## Calculated distance to the site's neighbours and change in volume per atom of point defects in crystals that contain selenium

Each of the 8 point defects in crystals that contain selenium in the table was calculated with PET-OMAD-S in UPET, and the columns give the resulting distance to the site's neighbours and change in volume per atom.

\begin{tabular}{lrrrr}
\hline
crystal & crystal structure & defect & mean distance to neighbours (Å) & change in volume (\%) \\
\hline
InAgSe2 & R-3m & 12.5\% Bi & 2.9245 & 3.4 \\
Mg2Cd4Se3S3 & P-3m1 & 8.33\% Ag & 2.7562 & -0.5 \\
In2SeS2 & Cc & 12.5\% Br & 2.9521 & 3.1 \\
ZnCdSe2 & P-4m2 & Al-doped, cell of 32 atoms & 2.4280 & 0.7 \\
PdSe2 & Pa-3 & 3.12\% Sb & 2.6371 & 0.5 \\
ZnCdSeS & Pmm2 & Al-doped, cell of 32 atoms & 2.3610 & -0.8 \\
GeSnTeSe & R3m & 25\% I & 3.0944 & 4.5 \\
BaScCuSe3 & Cmcm & Cl-doped, cell of 36 atoms & 2.7661 & 0.2 \\
\hline
\end{tabular}

The largest distance to the site's neighbours in the table belongs to GeSnTeSe with 25% I (3.0944 Å), the smallest to Al-doped ZnCdSeS (2.3610 Å). In this table, change in volume per atom and distance to the site's neighbours tend to rise together. Against this tendency, Al-doped ZnCdSe2 combines a larger change in volume per atom than Mg2Cd4Se3S3 with 8.33% Ag (0.7 % against −0.5 %) with a distance to the site's neighbours that is smaller (2.4280 Å against 2.7562 Å).